## Calculated density of states near the Fermi level and Fermi velocity for crystals that contain iridium

The table below gives the density of states near the Fermi level and Fermi velocity of 10 crystals that contain iridium, calculated with WC in Elk. The crystal structures had been relaxed with PBEsol before these calculations. Mean atomic masses are derived from the formulas and are not outputs of the calculations.

| crystal | DOS within 0.2 eV of the Fermi level (states/eV per atom) | mean Fermi velocity (×10⁵ m/s) | mean atomic mass (u) |
|---|---|---|---|
| ZrIr3 (Cu3Au type) | 0.7 | 5.21 | 167 |
| TiIr3 (Cu3Au type) | 0.7 | 4.88 | 156 |
| NiIrSi (half-Heusler) | 0.8 | 3.63 | 93 |
| PdIrSi2 (Pmm2) | 0.3 | 5.64 | 89 |
| NiIrRu2 (P-6m2) | 1.0 | 4.06 | 113 |
| NbIr3 (Cu3Au type) | 0.4 | 6.11 | 167 |
| NiIrSi2 (Pmm2) | 0.3 | 5.43 | 77 |
| NiIrRu2 (Pmm2) | 1.2 | 3.12 | 113 |
| AlNiCuIr (P4mm) | 0.7 | 3.19 | 85 |
| PtIrSi2 (Pmm2) | 0.4 | 4.99 | 111 |

The Fermi velocity ranges from 3.12 ×10⁵ m/s for NiIrRu2 (Pmm2) to 6.11 ×10⁵ m/s for NbIr3. On the whole, the Fermi velocity and the density of states near the Fermi level move in opposite directions: a higher Fermi velocity mostly goes with a lower density of states near the Fermi level. The trend does not hold for NiIrRu2 (P-6m2) and AlNiCuIr. Although NiIrRu2 (P-6m2) has a higher Fermi velocity (4.06 ×10⁵ m/s versus 3.19 ×10⁵ m/s), its density of states near the Fermi level is higher, at 1.0 states/eV per atom compared with 0.7 states/eV per atom. Replacing one element by the next in its group moves the Fermi velocity up at some steps and down at others (NiIrSi2 5.43 ×10⁵ m/s, PdIrSi2 5.64 ×10⁵ m/s, PtIrSi2 4.99 ×10⁵ m/s).